## Mean nearest-neighbour distance and surface energy of films with (110) faces

Below are mean nearest-neighbour distance and surface energy of 11 films with (110) faces. We calculated them with UPET 0.3.1 at the PET-OMat-S level.

```
crystal          crystal structure    film  mean nearest-neighbour distance (Å)  surface energy (J/m²)
LaB6(110)                    Pm-3m   5.8 Å                                 1.88                  2.439
AlN(110)                 rock salt  11.5 Å                                 1.97                  3.120
WB(110)                   I4_1/amd   5.6 Å                                 2.07                  2.570
ZrN(110)                 rock salt   6.4 Å                                 2.16                  2.313
Sc3InN4(110)                P4/mmm   4.5 Å                                 2.16                  0.965
Au2PbP2(110)                  Cmcm  12.7 Å                                 2.42                  0.277
NbAlCoRu(110)                 P4mm   4.3 Å                                 2.50                  1.909
TiZn2Ni2Au(110)               P4mm   6.3 Å                                 2.52                  1.399
MnNi2Sb(110)               Heusler   8.4 Å                                 2.53                  0.911
InNi(110)                CsCl type   6.6 Å                                 2.67                  0.860
AgPb(110)                CsCl type  10.3 Å                                 3.06                  0.301
```

- The mean nearest-neighbour distance ranges from 1.88 Å for LaB6(110) to 3.06 Å for AgPb(110).
- Where the mean nearest-neighbour distance is larger, the surface energy is usually lower.
- MnNi2Sb(110) breaks the pattern when set beside Au2PbP2(110). Its mean nearest-neighbour distance is larger (2.53 Å against 2.42 Å). Its surface energy, however, is higher (0.911 J/m² against 0.277 J/m²).